Crystals of four elements: elastic constant C12, longitudinal speed of sound and elastic constant C13

Here we collect 10 crystals of four elements. For each, the elastic constant C12, longitudinal speed of sound and elastic constant C13 were calculated with PBEsol, using the unnamed plane-wave code. Calculations of this kind do not tell us whether all of these crystals can actually be made. Some of them exist only on paper.

| crystal | structure | C12 (GPa) | longitudinal speed of sound (km/s) | C13 (GPa) |
|---|---|---|---|---|
| VMoSi2C4 | P3m1 | 141.5 | 8.44 | 157.10 |
| TiTaWC3 | I4mm | 267.8 | 7.21 | 122.66 |
| Al4Co2RhRu | I4/mmm | 105.1 | 7.16 | 126.89 |
| TaWMoN3 | R3 | 199.6 | 6.90 | 237.23 |
| ZrHf2NbN4 | P4/mmm | 261.3 | 6.79 | 113.13 |
| Cd2SiGeN4 | I-4 | 127.5 | 6.61 | 145.10 |
| BaCaSn2O6 | P4/mmm | 91.3 | 6.59 | 82.34 |
| TiTaAlMo | P4mm | 126.8 | 5.49 | 121.24 |
| ZnAg2GeTe4 | I-4 | 42.3 | 3.45 | 41.99 |
| CdPbTeSe | R3m | 40.3 | 3.27 | 44.11 |

For the longitudinal speed of sound, the two extremes are VMoSi2C4, at 8.44 km/s, and CdPbTeSe, at 3.27 km/s. Crystals with a higher longitudinal speed of sound mostly have a higher elastic constant C13 as well, although this is a tendency rather than a strict rule. Compare TiTaWC3 with TaWMoN3. Although the longitudinal speed of sound of TiTaWC3 (7.21 km/s) is higher than that of TaWMoN3 (6.90 km/s), the elastic constant C13 of TiTaWC3 (122.66 GPa) is lower than that of TaWMoN3 (237.23 GPa).